### Crystals that contain hydrogen: effective electron mass, minimum optical phonon frequency and maximum zone-centre phonon frequency without LO shift

This table covers 9 crystals that contain hydrogen. For each crystal it gives effective electron mass, minimum optical phonon frequency and maximum zone-centre phonon frequency without LO shift. The values come from HSE06+D3(BJ) calculations run in the unnamed plane-wave code.

| crystal | electron mass (mₑ) | min. optical phonon at Γ (cm⁻¹) | max. phonon at Γ, no LO shift (cm⁻¹) |
|---|---|---|---|
| HgH4C3NF2 (P-1) | 1.154 | 39.40 | 3246.27 |
| H4C9N2O (C2/m) | 1.361 | 46.87 | 3217.41 |
| SnAs2H22C16Br6F2 (P-1) | 1.562 | 23.02 | 3236.25 |
| H9C14I (Pnma) | 1.937 | 19.03 | 3223.12 |
| PH13C16O2 (P-1) | 2.180 | 38.51 | 3264.32 |
| H4C4NO (C2/c) | 2.347 | 58.89 | 3329.48 |
| PH2SeC8F3 (P-1) | 3.384 | 29.24 | 3251.84 |
| PH2C8OF3 (P-1) | 3.447 | 30.50 | 3254.24 |
| H3C8NOF2 (P2_1/c) | 4.674 | 38.01 | 3528.26 |

The maximum zone-centre phonon frequency without LO shift and the effective electron mass mostly rise together. Where the maximum zone-centre phonon frequency without LO shift is higher, the effective electron mass is usually larger too. Compare HgH4C3NF2 with H9C14I. The maximum zone-centre phonon frequency without LO shift is 3246.27 cm⁻¹ for HgH4C3NF2 and 3223.12 cm⁻¹ for H9C14I, so it is higher for HgH4C3NF2. The effective electron mass is 1.154 mₑ for HgH4C3NF2 and 1.937 mₑ for H9C14I, which is smaller for HgH4C3NF2. Another exception is PH13C16O2 compared with PH2SeC8F3. PH13C16O2 has the higher maximum zone-centre phonon frequency without LO shift, at 3264.32 cm⁻¹ against 3251.84 cm⁻¹. Its effective electron mass is nonetheless smaller, at 2.180 mₑ against 3.384 mₑ.